Here we collect surface energy, density of states near the Fermi level, work function and mean nearest-neighbour distance of 12 films with (010) faces, each value calculated with PBEsol using VASP 6.6.1.

\begin{tabular}{lrrrrrr}
\hline
crystal & crystal structure & film & surface energy (J/m²) & DOS within 0.2 eV of the Fermi level (states/eV per atom) & work function (eV) & mean nearest-neighbour distance (Å) \\
\hline
Al2CoNi(010) & Pmc2\_1 & 14.8 Å & 2.24 & 0.583 & 4.311 & 2.350 \\
Ce2ZnCu3(010) & Cm & 4.4 Å & 1.40 & 2.436 & 3.528 & 2.472 \\
CrFeAs2(010) & Pmc2\_1 & 12.1 Å & 2.01 & 0.778 & 3.871 & 2.323 \\
FeNiB2(010) & Amm2 & 5.7 Å & 3.29 & 0.532 & 4.808 & 1.906 \\
PtIrSiGe(010) & P2\_1/m & 7.2 Å & 1.91 & 0.462 & 4.847 & 2.377 \\
TiAl5AgW2(010) & Fmm2 & 20.2 Å & 1.83 & 0.712 & 4.480 & 2.619 \\
Ti2TaMo3(010) & Cmmm & 9.2 Å & 2.49 & 1.057 & 4.693 & 2.667 \\
Hf3C2N(010) & Immm & 6.8 Å & 1.93 & 0.242 & 3.233 & 2.231 \\
FeNiB(010) & Ima2 & 10.0 Å & 3.22 & 0.796 & 4.043 & 2.042 \\
ReSb4(010) & P-1 & 12.9 Å & 0.60 & 0.509 & 4.520 & 2.623 \\
HfCoNiSi2(010) & C2/m & 7.4 Å & 2.66 & 0.998 & 4.716 & 2.318 \\
MoP2(010) & Cmc2\_1 & 5.6 Å & 1.56 & 0.609 & 4.951 & 2.280 \\
\hline
\end{tabular}

For this set, knowing the density of states near the Fermi level tells us little about the work function. The work function spans from 3.233 eV for Hf3C2N(010) to 4.951 eV for MoP2(010).